GFN1-xTB calculations in tblite give the maximum zone-centre phonon frequency without LO shift and shear modulus shown below for 18 crystals that contain phosphorus.

```
crystal     structure  max. phonon at Γ, no LO shift (cm⁻¹)  shear modulus (GPa)
In5As3P2           Cm                                   338                   18
In7As2P5         Imm2                                   350                   22
In5AsP3N           Cm                                   408                   23
In6P5N           C222                                   387                   25
Al5InP6          P3m1                                   407                   31
AlGa5As3P3         Pm                                   382                   32
Al7SbAs2P4         Cm                                   435                   32
Al8As5P3           P2                                   405                   32
AlGa2In2P5        R3m                                   390                   32
Al5As3P2         Imm2                                   421                   32
Al2GaIn2P5         C2                                   400                   33
Al2GaInP4         R3m                                   407                   33
Al5SbP4          Imm2                                   431                   34
Al3GaInP5        Imm2                                   400                   34
Ga2InP3          P3m1                                   356                   35
Ga3In2P5           C2                                   354                   35
Al2GaP3          P3m1                                   390                   36
B2PN            I-42d                                   897                  205
```

No clear link between the shear modulus and the maximum zone-centre phonon frequency without LO shift appears here. Mean maximum zone-centre phonon frequency without LO shift: 564 cm⁻¹ for the 3 crystals that contain nitrogen, 391 cm⁻¹ for the others.